### Density, minimum direct gap and volume per atom for a set of crystals that contain sulfur

Calculated with r2SCAN+rVV10 in VASP, the density, minimum direct gap and volume per atom of 12 crystals that contain sulfur are summarized in the following table.

\begin{tabular}{lrrrr}
\hline
crystal & structure & density (g/cm³) & minimum direct gap (eV) & volume per atom (Å³) \\
\hline
MgCdSeS & Pmm2 & 4.05 & 2.139 & 25.40 \\
Mo3SnS8 & P-6m2 & 4.80 & 1.422 & 19.11 \\
HgPbS2 & P3m1 & 6.54 & 1.120 & 29.97 \\
Ge8Se7S & Pm & 5.17 & 1.057 & 23.40 \\
BiSBr & Pnma & 6.49 & 2.331 & 27.37 \\
MgSnS2 & P4mm & 3.50 & 1.544 & 24.60 \\
GeSnS2 & Pmn2\_1 & 4.69 & 1.440 & 22.62 \\
ScGaS3 & P3m1 & 3.28 & 1.661 & 21.36 \\
Sn4Te2SeS & Pm & 5.97 & 0.485 & 29.26 \\
Pb8Se7S & Pmmm & 8.16 & 0.531 & 28.52 \\
Cd2SeS & Amm2 & 5.99 & 1.159 & 23.27 \\
Cd4SeS3 & P-43m & 5.00 & 1.341 & 25.95 \\
\hline
\end{tabular}

A higher density is, for most entries, accompanied by a larger volume per atom. One departure from this trend involves Mo3SnS8 and MgSnS2: although the density of Mo3SnS8 is higher (4.80 g/cm³ versus 3.50 g/cm³), its volume per atom, 19.11 Å³, is smaller than that of MgSnS2, 24.60 Å³. Mean atomic mass in u divided by volume per atom in Å³, times 1.6605, gives the density in g/cm³. Although their densities are almost equal, 5.97 g/cm³ for Sn4Te2SeS and 5.99 g/cm³ for Cd2SeS, the volumes per atom differ markedly: 29.26 Å³ against 23.27 Å³.